The following table presents calculated values of the minimum direct gap, Young's modulus, bulk modulus and minimum optical phonon frequency for 7 crystals of space group I-4m2. The calculations were performed in tblite 0.8.0 with GFN1-xTB.

```
crystal   minimum direct gap (eV)  Young's modulus (GPa)  bulk modulus (GPa)  min. optical phonon at Γ (cm⁻¹)
B3PN2                         3.9                  542.8               277.0                            328.4
Si4GeC5                       2.3                  323.1               196.8                            162.3
Si4SnC5                       2.1                  298.4               196.2                            119.6
TiSi4C5                       0.9                  238.7               188.5                            137.0
Si9Sn                         0.4                  103.6                82.0                             54.6
Si4Ge5Pb                      0.3                   80.8                69.0                             34.1
SiGe                          0.2                  102.7                78.5                             73.3
```

Among these crystals, the Young's modulus is highest for B3PN2 (542.8 GPa) and lowest for Si4Ge5Pb (80.8 GPa). Sorting the table by Young's modulus or by bulk modulus yields an identical order of the crystals.